# Density and volume per atom of crystals that contain tin

For 9 crystals that contain tin, density and volume per atom were computed using SevenNet-l3i5 in SevenNet 0.13.0, and the results are collected below. The column for mean atomic mass is taken from the formula of each crystal.

```
crystal,mean atomic mass (u),density (g/cm³),volume per atom (Å³)
Cu3Sn (Pmmn),77.3,8.9,14.417
AgSnBi (R-3m),145.2,8.0,30.311
BaNiWSnO6 (F-43m),59.5,7.4,13.304
BaSr3Sn4O12 (Pmm2),53.4,6.3,14.029
Sn2TeSe (P4/mmm),111.0,6.1,30.305
ZnSn2O5 (Cmcm),47.8,5.8,13.666
TiSnO4 (Cmmm),38.4,5.5,11.677
SnS2 (P6_222),60.9,2.7,37.371
Si3SnO8 (R3m),27.6,2.3,19.768
```

Sorting by mean atomic mass puts the crystals roughly, but not strictly, in order of rising density. Not every pair fits. Sn2TeSe has 111.0 u for the mean atomic mass and BaNiWSnO6 has 59.5 u, but the density of Sn2TeSe (6.1 g/cm³) is lower than that of BaNiWSnO6 (7.4 g/cm³).

Why Sn2TeSe is less dense than BaNiWSnO6 despite heavier atoms: more room per atom. Each atom takes 30.305 Å³ in Sn2TeSe and 13.304 Å³ in BaNiWSnO6. With density equal to mean atomic mass over volume per atom, this is the reason. Of all entries, Cu3Sn has the highest density (8.9 g/cm³) and Si3SnO8 the lowest (2.3 g/cm³).